# Density of states near the Fermi level and work function across a set of films that contain silicon

Below are the density of states near the Fermi level and work function of 16 films that contain silicon. All values come from calculations with revPBE in VASP. Before these calculations, all structures were relaxed with PBEsol.

| crystal | crystal structure | film | DOS within 0.2 eV of the Fermi level (states/eV per atom) | work function (eV) |
|---|---|---|---|---|
| VReSi4(100) | C2/m | 19.1 Å | 0.36 | 4.40 |
| CoSi2(111) | fluorite | 9.2 Å | 0.69 | 5.08 |
| HfTiSi2Ge2(100) | C2 | 8.7 Å | 0.48 | 3.97 |
| ZrHfSi2(100) | P2_1/c | 12.2 Å | 0.47 | 4.21 |
| LaMnSi(100) | P4/nmm | 10.0 Å | 0.80 | 2.68 |
| HfTiSi2(100) | Pmn2_1 | 7.4 Å | 0.62 | 3.64 |
| TaSi2(0001) | P6_422 | 4.4 Å | 0.60 | 4.23 |
| Cu3Si(100) | I4/mmm | 7.2 Å | 0.26 | 4.45 |
| NiSi(001) | Pnma | 11.0 Å | 0.38 | 4.30 |
| Ti2SiGe(010) | P-6m2 | 7.0 Å | 1.06 | 3.27 |
| TiSi2(001) | Cmcm | 7.1 Å | 0.46 | 4.32 |
| NbSi2(0001) | P6_222 | 8.8 Å | 0.76 | 3.85 |
| WSiGe(100) | C2/m | 8.3 Å | 0.53 | 4.33 |
| PdPtSi2(100) | Pmn2_1 | 7.1 Å | 0.38 | 4.70 |
| Si2GeC(11-20) | R3m | 7.0 Å | 0.21 | 4.58 |
| TiNbSi4(110) | F222 | 8.3 Å | 0.52 | 4.02 |

Crystals with a higher density of states near the Fermi level mostly have a smaller work function. With a density of states near the Fermi level of 0.69 states/eV per atom, CoSi2(111) exceeds NiSi(001) (0.38 states/eV per atom) in this respect, yet the work function of CoSi2(111), 5.08 eV, is larger than that of NiSi(001), 4.30 eV.